The table below lists the maximum shift of a host atom, outward shift of the neighbours and defect formation energy of 11 selenium vacancies, all calculated with PBE+D3(BJ) in VASP.

| crystal | crystal structure | defect | max. shift of a host atom (Å) | mean outward shift of neighbours (Å) | defect formation energy (eV) |
|---|---|---|---|---|---|
| GaInTeSe | P-6m2 | Se vacancy, cell of 31 atoms | 0.8 | 0.797 | 2.463 |
| Nb4TeSe7 | P3m1 | Se vacancy (site 2 of 7), cell of 35 atoms | 0.5 | 0.232 | 2.675 |
| Hf2Sn2Se5S3 | Pm | Se vacancy (site 4 of 5), cell of 23 atoms | 0.4 | 0.110 | 1.919 |
| ZrTiSe4 | P2/m | Se vacancy (next to 1 Ti and 2 Zr), cell of 23 atoms | 0.4 | 0.302 | 2.505 |
| NbSeS | P-6m2 | Se vacancy, cell of 23 atoms | 0.3 | 0.173 | 2.415 |
| GaIn3Se2S2 | P3m1 | Se vacancy (site 2 of 2), cell of 31 atoms | 0.3 | -0.261 | 1.960 |
| SeS | P2 | Se vacancy (next to 2 S), cell of 23 atoms | 0.2 | -0.032 | 1.028 |
| GeSnSe3S | P3m1 | Se vacancy (site 3 of 3), cell of 23 atoms | 0.1 | 0.141 | 0.801 |
| VWSe4 | P-6m2 | Se vacancy (next to 3 W), cell of 23 atoms | 0.1 | -0.068 | 3.234 |
| WMoSe4 | P-6m2 | Se vacancy (next to 3 Mo), −1.6% biaxial strain in the (0001) plane, cell of 23 atoms | 0.1 | -0.050 | 2.937 |
| WMo3Se8 | Pmm2 | Se vacancy (site 3 of 4), cell of 23 atoms | 0.1 | -0.046 | 3.164 |

Crystals with a larger maximum shift of a host atom mostly had a larger outward shift of the neighbours as well. The Se vacancy in GaIn3Se2S2 and the Se vacancy in GeSnSe3S were one exception. Although the Se vacancy in GaIn3Se2S2 had the larger maximum shift of a host atom (0.3 Å, against 0.1 Å for the Se vacancy in GeSnSe3S), its outward shift of the neighbours of -0.261 Å was smaller than the 0.141 Å of the Se vacancy in GeSnSe3S. The comparison of the Se vacancy in Hf2Sn2Se5S3 with the Se vacancy in NbSeS likewise gave an exception. With 0.4 Å, the Se vacancy in Hf2Sn2Se5S3 had the larger maximum shift of a host atom (0.3 Å for the Se vacancy in NbSeS), but its outward shift of the neighbours (0.110 Å) was smaller than that of the Se vacancy in NbSeS (0.173 Å). The Se vacancy in GaInTeSe came out with the largest outward shift of the neighbours (0.797 Å), while the Se vacancy in GaIn3Se2S2 had the smallest outward shift of the neighbours (-0.261 Å). Neutral defects only. Energies are for atoms exchanged with the pure elements.